# Elastic constant C12, transverse speed of sound, maximum zone-centre phonon frequency without LO shift and mean nearest-neighbour distance for crystals that contain palladium

The table lists 17 crystals that contain palladium with their elastic constant C12, transverse speed of sound, maximum zone-centre phonon frequency without LO shift and mean nearest-neighbour distance, calculated with SevenNet-l3i5 in SevenNet.

| crystal | C12 (GPa) | transverse speed of sound (km/s) | max. phonon at Γ, no LO shift (cm⁻¹) | mean nearest-neighbour distance (Å) |
|---|---|---|---|---|
| Co2Ni2Pd (R-3m) | 138 | 2.9 | 322 | 2.4780 |
| CoNi6Pd (P4/mmm) | 190 | 2.8 | 284 | 2.4894 |
| ZrNi4Pd (F-43m) | 147 | 2.7 | 351 | 2.5295 |
| AlGaFePd (P4mm) | 169 | 2.6 | 343 | 2.5189 |
| Ni2Pd (CdI2 type) | 124 | 2.6 | 279 | 2.5164 |
| VFeNi3Pd3 (P-4m2) | 129 | 2.5 | 253 | 2.5867 |
| EuAl9CoPd (P-6m2) | 84 | 2.4 | 449 | 2.5539 |
| EuAl9NiPd (P-6m2) | 84 | 2.4 | 462 | 2.5629 |
| TiPd7 (Fm-3m) | 169 | 2.3 | 237 | 2.7904 |
| PdIrRe6 (P-6m2) | 279 | 2.2 | 221 | 2.6996 |
| CoPdSO (R3m) | 114 | 2.2 | 607 | 2.0925 |
| CaZrPd2Sn2 (R3m) | 70 | 1.8 | 181 | 2.7331 |
| FePdSn2 (P6/mmm) | 95 | 1.8 | 248 | 2.7297 |
| LuPd4P2 (P4_2/mnm) | 128 | 1.6 | 335 | 2.4522 |
| Pd3Bi2O2 (R-3m) | 84 | 1.5 | 395 | 2.3329 |
| Ho2ZnPd (P4/mmm) | 66 | 1.4 | 124 | 3.0453 |
| Pd3Bi2Se2 (R-3m) | 50 | 1.4 | 210 | 2.6497 |

The elastic constant C12 ranges from 50 GPa for Pd3Bi2Se2 to 279 GPa for PdIrRe6. As a rule, the transverse speed of sound rises with the elastic constant C12 in this table. Against the tendency, the transverse speed of sound of PdIrRe6 is lower than that of Ni2Pd (2.2 km/s against 2.6 km/s), although PdIrRe6 has the higher elastic constant C12 (279 GPa against 124 GPa). A further exception is found for LuPd4P2 and EuAl9CoPd: LuPd4P2 has the higher elastic constant C12 (128 GPa against 84 GPa), yet its transverse speed of sound is lower than that of EuAl9CoPd (1.6 km/s against 2.4 km/s). A clear difference in the transverse speed of sound (2.5 km/s against 1.6 km/s) is found between VFeNi3Pd3 and LuPd4P2, despite almost equal elastic constants C12 (129 GPa against 128 GPa).